**The band gaps of crystals that contain zinc**

For 11 crystals that contain zinc, we collect here the band gaps as calculated with rev-vdW-DF2 using VASP. We used crystal structures relaxed earlier with PBE. The mean atomic mass in the table requires no calculation, since it follows from the formula.

| crystal | structure | mean atomic mass (u) | band gap (eV) |
|---|---|---|---|
| Zn2Al5 | C2/m | 38.0 | 0.00 |
| ZnSiN2 | Pna2_1 | 30.4 | 3.24 |
| ZnSiN2 | R-3m | 30.4 | 2.12 |
| ZnGeN2 | Pna2_1 | 41.5 | 1.66 |
| MgZnPbS3 | Imm2 | 65.5 | 0.66 |
| Ba3Nb2ZnO9 | P-3m1 | 53.8 | 2.85 |
| BaHfZn2 | P4/mmm | 111.6 | 0.00 |
| ZnCuPb2O4 | P4/mmm | 75.9 | 0.00 |
| Zn6GaBi | R-3m | 83.9 | 0.00 |
| Mn2ZnTe4 | spinel | 98.0 | 0.00 |
| ZnAs | Pbca | 70.2 | 0.29 |

On average, the band gap comes to 2.34 eV for the 3 crystals that contain nitrogen and to 0.48 eV for the others. Looking down the table, the crystals with a higher mean atomic mass mostly show a smaller band gap. Still, there are departures from the trend, such as MgZnPbS3 and Zn2Al5. Here MgZnPbS3 has the higher mean atomic mass, at 65.5 u against 38.0 u, while its band gap is larger, at 0.66 eV against 0.00 eV.